# Table of defect formation energy and maximum gap near the Fermi level for point defects in crystals that contain germanium

This table holds calculated values of the defect formation energy and maximum gap near the Fermi level for 15 point defects in crystals that contain germanium. All calculations used PBEsol and were run in VASP 6.6.1.

```
crystal     crystal structure                                                                      defect  defect formation energy (eV)  max. gap near the Fermi level (eV)
Zr2HfGeO8                  Pm                                   O vacancy (site 4 of 8), cell of 23 atoms                          3.68                                 3.5
ZrHfTiGeO8                I-4                                            O interstitial, cell of 25 atoms                          2.02                                 3.1
Si3GeO8                    C2                                  Si vacancy (site 2 of 2), cell of 23 atoms                         15.39                                 2.7
ZrHfGe2O8                 I-4                                   O vacancy (site 2 of 2), cell of 23 atoms                          4.10                                 2.7
ZrGeO4                 I4_1/a                                                 O vacancy, cell of 23 atoms                          4.05                                 2.5
TiGe2SnO8                Cmmm                                         Sn-on-Ge antisite, cell of 24 atoms                          0.30                                 1.8
Si2GeN4                    Cc                                   N vacancy (site 4 of 4), cell of 27 atoms                          5.25                                 1.2
GeSn3O8                  P2/m                                         Sn-on-Ge antisite, cell of 48 atoms                         -0.21                                 1.1
Si7Ge                      Cm                                  Si vacancy (site 5 of 7), cell of 31 atoms                          2.85                                 0.5
Hf5GeN8                    Pm                                   N vacancy (site 4 of 8), cell of 27 atoms                          1.01                                 0.5
Si3Ge4                    R3m                           Ge-on-Si antisite (site 6 of 6), cell of 42 atoms                          0.01                                 0.4
Ge3Sn3Te5S                 P1                                 Sn vacancy (next to 6 Te), cell of 23 atoms                          0.72                                 0.4
SiGe                       Pm                           Si-on-Ge antisite (site 3 of 4), cell of 32 atoms                         -0.03                                 0.3
Si3Ge2Sn                 P3m1                                         Ge-on-Sn antisite, cell of 24 atoms                         -0.33                                 0.2
Si3Ge                    Pmm2  Si-on-Ge antisite, +1% biaxial strain in the (100) plane, cell of 32 atoms                          0.03                                 0.2
```

- As a rule, the defect formation energy tends to be higher where the maximum gap near the Fermi level is larger.
- An example that does not fit is the O interstitial in ZrHfTiGeO8, whose maximum gap near the Fermi level (3.1 eV) is larger than that of the N vacancy in Si2GeN4 (1.2 eV), although its defect formation energy (2.02 eV) is lower than that of the N vacancy in Si2GeN4 (5.25 eV).
- The tendency also fails for the Sn-on-Ge antisite in TiGe2SnO8 and the Si vacancy in Si7Ge. Although the maximum gap near the Fermi level of the Sn-on-Ge antisite in TiGe2SnO8 (1.8 eV) is larger than that of the Si vacancy in Si7Ge (0.5 eV), the defect formation energy of the Sn-on-Ge antisite in TiGe2SnO8 (0.30 eV) is lower than that of the Si vacancy in Si7Ge (2.85 eV).
- If we take only the 4 crystals that contain zirconium, the mean maximum gap near the Fermi level is 3.0 eV, compared with 0.8 eV for the remaining ones.

All defects here are neutral. Their energies refer to atoms exchanged with the pure elements.